Listed here are 7 crystals of space group P31m together with their elastic constant C12 and shear modulus. The calculations used PET-OMAD-S as implemented in UPET 0.3.1.

| crystal | C12 (GPa) | shear modulus (GPa) |
|---|---|---|
| Ta3Nb2VN6 | 211.37 | 164 |
| TaNbCN | 165.62 | 162 |
| TiTaN | 139.53 | 122 |
| GaIn5N6 | 108.69 | 58 |
| AlGa2In3As6 | 44.26 | 29 |
| Cd6TeSe2S3 | 45.00 | 15 |
| ZnHg5Te6 | 37.63 | 13 |

Ta3Nb2VN6 and ZnHg5Te6 mark the two ends of the range in elastic constant C12, with 211.37 GPa and 37.63 GPa. Crystals with a higher shear modulus mostly have a higher elastic constant C12 as well.

AlGa2In3As6 and Cd6TeSe2S3 go against this: AlGa2In3As6 has the higher shear modulus of the two (29 GPa against 15 GPa), yet its elastic constant C12 is lower, 44.26 GPa against 45.00 GPa. The mean elastic constant C12 is 156.30 GPa among the 4 crystals that contain nitrogen and 42.30 GPa among the others.